# Table of maximum gap near the Fermi level and distance to the site's neighbours for point defects in crystals that contain indium

This table covers 15 point defects in crystals that contain indium. For each crystal it gives maximum gap near the Fermi level and distance to the site's neighbours. The values come from PBEsol calculations run in the unnamed code.

| crystal | crystal structure | defect | max. gap near the Fermi level (eV) | mean distance to neighbours (Å) |
|---|---|---|---|---|
| In2Si2O7 | C2/m | 12.5% Nb | 2.555 | 1.8489 |
| ScAl2InN4 | I-4 | Y-doped, cell of 32 atoms | 2.198 | 2.2066 |
| InSe | – | Cd-doped, sheet, cell of 32 atoms | 1.606 | 2.7038 |
| CsRbIn2Te4 | C2 | Se-doped, cell of 32 atoms | 1.530 | 2.6222 |
| In2O3 | R-3c | 6.25% Li | 1.300 | 2.2378 |
| ScInCu2O4 | C2/m | H-doped, −0.75% biaxial strain in the (001) plane, cell of 32 atoms | 1.026 | 1.5296 |
| Mg2InSbN4 | Pmn2_1 | Ga-doped, cell of 64 atoms | 1.007 | 1.9785 |
| In2CdO4 | spinel | 12.5% Ga | 0.980 | 2.0364 |
| GaInS2 | – | 25% Ge, sheet | 0.885 | 2.5143 |
| Al3Ga2InN6 | Pm | Se-doped, cell of 24 atoms | 0.690 | 2.3730 |
| Ga5In2P7 | Imm2 | 20% Hg | 0.411 | 2.5002 |
| Y2ScInN4 | P4mm | S-doped, cell of 32 atoms | 0.391 | 2.5326 |
| Y2Sc2InN5 | R3m | C-doped, cell of 30 atoms | 0.311 | 2.3693 |
| InP | zinc blende | Au-doped, cell of 32 atoms | 0.293 | 2.4058 |
| ScAlInN3 | P-3m1 | Pb-doped, cell of 48 atoms | 0.247 | 2.3425 |

Knowing the maximum gap near the Fermi level of a crystal in this table says little about its distance to the site's neighbours. Of the crystals in the table, 4 contain oxygen. Their mean distance to the site's neighbours is 1.9132 Å. For the rest the mean is 2.4135 Å.